Calculations with PET-OMAD-S+D3(BJ) in UPET give the surface energy and mean nearest-neighbour distance of the 8 films that contain magnesium shown in the table.

```
crystal           crystal structure    film  surface energy (J/m²)  mean nearest-neighbour distance (Å)
Mg2ZnO3(10-10)                P-3m1   7.8 Å                  3.229                               1.9591
Sr2MgWO6(100)                  I4/m   8.3 Å                  1.793                               1.9822
Mg2Sn3O8(100)                  C2/m  14.8 Å                  0.872                               2.0066
MgS(001)                  rock salt   7.8 Å                  0.810                               2.5208
MgZn2SeS2(11-20)               P3m1   5.9 Å                  0.771                               2.3037
Mg2CdSe3(010)                    Cc  19.0 Å                  0.634                               2.5352
MgZnCd2S4(010)                   Cm   4.0 Å                  0.599                               2.3317
MgGeSe3(11-20)                  R3c   6.6 Å                  0.320                               2.3868
```

Crystals with a larger mean nearest-neighbour distance tend to have a lower surface energy. Compare MgS(001) and MgZnCd2S4(010): the mean nearest-neighbour distance is 2.5208 Å for MgS(001) and 2.3317 Å for MgZnCd2S4(010), so MgS(001) has the larger mean nearest-neighbour distance. Its surface energy, however, is higher: 0.810 J/m² against 0.599 J/m².